## Maximum atomic spin moment, volume per atom and formation energy across crystals of four elements

What the table holds is the maximum atomic spin moment, volume per atom and formation energy of 7 crystals of four elements, and every value comes from a PBEsol calculation run in VASP.

\begin{tabular}{lrrr}
\hline
crystal & max. spin moment of an atom (μB) & volume per atom (Å³) & formation energy (eV/atom) \\
\hline
ZrRuPb2O6 (Fm-3m) & 1.361 & 13.1 & -1.811 \\
HfFeCoNi (Pmm2) & 2.573 & 13.0 & -0.161 \\
Co3W3SiGe2 (P-62m) & 0.520 & 12.9 & -0.122 \\
MnFeNi3Pt3 (P4mm) & 3.413 & 12.7 & -0.155 \\
Sr2VSbO6 (P4/mmm) & 1.398 & 12.6 & -2.447 \\
MnCo2WP2 (Pmn2\_1) & 2.634 & 11.4 & -0.612 \\
ZrHfCr2N4 (Pmm2) & 1.697 & 10.0 & -0.987 \\
\hline
\end{tabular}

If we look down the formation energy column, Co3W3SiGe2 has the highest formation energy, −0.122 eV/atom, while Sr2VSbO6 has the lowest formation energy, −2.447 eV/atom. Sorting these crystals by formation energy tells us nothing clear about their maximum atomic spin moment. Averaging the formation energy over the 3 crystals that contain cobalt gives −0.298 eV/atom. Over the others it gives −1.350 eV/atom.